This table lists the surface energy and work function of 19 films with (11-20) faces that contain silver, as calculated with PBE in VASP 6.6.1.

```
crystal          crystal structure   film  surface energy (J/m²)  work function (eV)
AgSnTeSe(11-20)                R3m  4.2 Å                   0.22                 4.9
CrAgTe2(11-20)                 R3m  6.2 Å                   0.35                 4.9
InAg(11-20)                   P3m1  6.5 Å                   0.40                 4.1
Ag2F(11-20)              CdI2 type  7.6 Å                   0.57                 4.4
InAgS2(11-20)                 R-3m  5.7 Å                   0.60                 4.6
InCuAgPd(11-20)               P3m1  9.1 Å                   0.63                 4.1
InAg3(11-20)                 P-6m2  4.6 Å                   0.65                 4.3
Zn3Ag(11-20)                 P-6m2  4.3 Å                   0.87                 4.1
AgAu(11-20)                WC type  8.7 Å                   0.88                 4.6
CoAg(11-20)                WC type  8.1 Å                   0.88                 4.2
Ag(11-20)                      hcp  5.9 Å                   0.89                 4.2
Ag3Au(11-20)                  R-3m  5.9 Å                   0.90                 4.4
AlAg(11-20)                WC type  4.4 Å                   0.96                 4.3
Al2CuAg(11-20)                 R3m  8.6 Å                   0.97                 4.1
Al2NiAg(11-20)                 R3m  7.1 Å                   1.10                 4.1
AlCuAg(11-20)                  R3m  4.3 Å                   1.13                 4.4
Al4CoAg(11-20)                R-3m  4.1 Å                   1.18                 4.0
RhAgO2(11-20)                 R-3m  7.8 Å                   1.21                 4.5
Cu3AgPt(11-20)                 R3m  5.5 Å                   1.38                 4.5
```

Of all entries, Cu3AgPt(11-20) has the highest surface energy, at 1.38 J/m², and AgSnTeSe(11-20) the lowest, at 0.22 J/m². Across the table, knowing the work function of a crystal says little about its surface energy. Of the crystals in the table, 4 contain indium. Their mean surface energy is 0.57 J/m², while the remaining ones average 0.90 J/m².